This table covers 6 point defects in crystals that contain copper. It shows change in volume per atom and distance to the site's neighbours. These were computed with PET-OMAD-S, using UPET 0.3.1.

<table>
<tr><th>crystal</th><th>crystal structure</th><th>defect</th><th>change in volume (%)</th><th>mean distance to neighbours (Å)</th></tr>
<tr><td>Al4NiCu3</td><td>P4/mmm</td><td>12.5% In</td><td>3.2</td><td>2.799</td></tr>
<tr><td>KCu4Se3</td><td>P4/mmm</td><td>Cs-doped, cell of 32 atoms</td><td>2.2</td><td>3.493</td></tr>
<tr><td>Cu3Se2</td><td>Cmm2</td><td>Br-doped, cell of 30 atoms</td><td>1.5</td><td>2.793</td></tr>
<tr><td>GaCuSe2</td><td>I-42d</td><td>Ge-doped, cell of 32 atoms</td><td>0.8</td><td>2.515</td></tr>
<tr><td>SrYCuSe3</td><td>Cmcm</td><td>25% Pd</td><td>0.0</td><td>2.559</td></tr>
<tr><td>Zr2CuSb3</td><td>P-4m2</td><td>16.7% Si</td><td>-1.4</td><td>2.664</td></tr>
</table>

There is a tendency here. A larger distance to the site's neighbours mostly means a larger change in volume per atom. Compare Zr2CuSb3 with 16.7% Si with Ge-doped GaCuSe2. Zr2CuSb3 with 16.7% Si has the larger distance to the site's neighbours: 2.664 Å against 2.515 Å. Its change in volume per atom is smaller, though: -1.4 % against 0.8 %.